Using UPET 0.3.1 with PET-OMat-S, we computed the maximum zone-centre phonon frequency without LO shift and minimum optical phonon frequency of 10 crystals that contain hafnium. The table gives the values.

```
crystal	max. phonon at Γ, no LO shift (cm⁻¹)	min. optical phonon at Γ (cm⁻¹)
HfTiVN3 (Imm2)	602.03	123.9
HfTa3Si2 (Fmm2)	398.37	104.5
HfNiN2 (I4_1/amd)	530.24	101.7
HfMoSi (half-Heusler)	212.86	99.7
ZrHfCN (Pm)	648.73	92.0
ZrHf2MoO8 (Pmm2)	652.95	53.9
Hf5Al2C3 (R-3m)	612.67	44.4
Hf3Nb3CN5 (P4mm)	580.52	37.3
Hf2WSiO8 (R3m)	1095.97	-112.9
HfGeO4 (P4/mmm)	665.78	-376.5
```

Crystals with a higher maximum zone-centre phonon frequency without LO shift mostly had a lower minimum optical phonon frequency, though not in every case. An exception to this was found in HfTiVN3 compared with HfMoSi: 602.03 cm⁻¹ against 212.86 cm⁻¹ for the maximum zone-centre phonon frequency without LO shift, which is higher for HfTiVN3, but 123.9 cm⁻¹ against 99.7 cm⁻¹ for the minimum optical phonon frequency, which is higher for HfTiVN3. Likewise, ZrHfCN had a higher maximum zone-centre phonon frequency without LO shift than Hf3Nb3CN5, 648.73 cm⁻¹ as opposed to 580.52 cm⁻¹, while the minimum optical phonon frequency of ZrHfCN was higher than that of Hf3Nb3CN5, 92.0 cm⁻¹ as opposed to 37.3 cm⁻¹.

Frequencies listed as negative in the table were imaginary frequencies. Wherever one appeared, the structure was not stable in the form that was calculated. The calculations did not establish that every crystal here can be made. Several are so far only on paper.